## A table of sheets that contain tellurium with their electron affinity and minimum direct gap

We list below the electron affinity and minimum direct gap of 10 sheets that contain tellurium. None of these numbers is measured: all come from r2SCAN+D4 calculations run in VASP. Before these calculations, the structures were relaxed with a different method, PBE+D3(BJ).

```
crystal            form  electron affinity (eV)  minimum direct gap (eV)
In3TeSeS   single layer                     4.1                      2.0
Sb2Te3         3 layers                     4.3                      0.3
GaTe           3 layers                     4.0                      1.4
Bi2Te3         2 layers                     4.3                      0.8
Bi4Te3S3       2 layers                     4.9                      0.3
BiSbTe2Se      2 layers                     4.4                      0.6
Bi2Te2S        3 layers                     4.5                      0.6
Ga5InTe6   single layer                     3.5                      1.7
BiSb3Te6       2 layers                     4.2                      0.6
Bi3SbTe6   single layer                     4.2                      1.3
```

In most of the table, the minimum direct gap falls as the electron affinity rises, so that a larger electron affinity tends to come with a smaller minimum direct gap. One exception: Bi2Te2S has a larger electron affinity than Sb2Te3 (4.5 eV against 4.3 eV), while its minimum direct gap is larger (0.6 eV against 0.3 eV). Splitting the table in two, we find a mean minimum direct gap of 0.7 eV for the 6 crystals that contain bismuth and of 1.3 eV for the rest.